Using VASP with PBEsol, we computed the maximum zone-centre phonon frequency without LO shift and maximum atomic spin moment for a set of 6 crystals that contain manganese, listed in the table that follows. One column, the mean atomic mass, is simply worked out from the formula rather than calculated.

<table>
<tr><th>crystal</th><th>structure</th><th>mean atomic mass (u)</th><th>max. phonon at Γ, no LO shift (cm⁻¹)</th><th>max. spin moment of an atom (μB)</th></tr>
<tr><td>Mn2ZnO6</td><td>P-31m</td><td>30.1</td><td>663.1</td><td>2.09</td></tr>
<tr><td>MnFe3</td><td>Cmmm</td><td>55.6</td><td>333.6</td><td>2.17</td></tr>
<tr><td>Mn2CoPt</td><td>P4/mmm</td><td>91.0</td><td>302.1</td><td>3.39</td></tr>
<tr><td>MnNi6Pt</td><td>Fm-3m</td><td>75.3</td><td>293.1</td><td>3.43</td></tr>
<tr><td>MnSe</td><td>zinc blende</td><td>67.0</td><td>209.5</td><td>4.29</td></tr>
<tr><td>MnCdTe2</td><td>R3m</td><td>105.6</td><td>187.4</td><td>4.26</td></tr>
</table>

On the whole, the maximum atomic spin moment and the maximum zone-centre phonon frequency without LO shift run against each other: where the maximum atomic spin moment is larger, the maximum zone-centre phonon frequency without LO shift tends to be lower. Compare MnSe with MnCdTe2: the maximum atomic spin moment is larger for MnSe (4.29 μB against 4.26 μB), while the maximum zone-centre phonon frequency without LO shift is higher (209.5 cm⁻¹ against 187.4 cm⁻¹). MnSe stands out with the largest maximum atomic spin moment in the table (4.29 μB), and Mn2ZnO6 has the smallest maximum atomic spin moment (2.09 μB).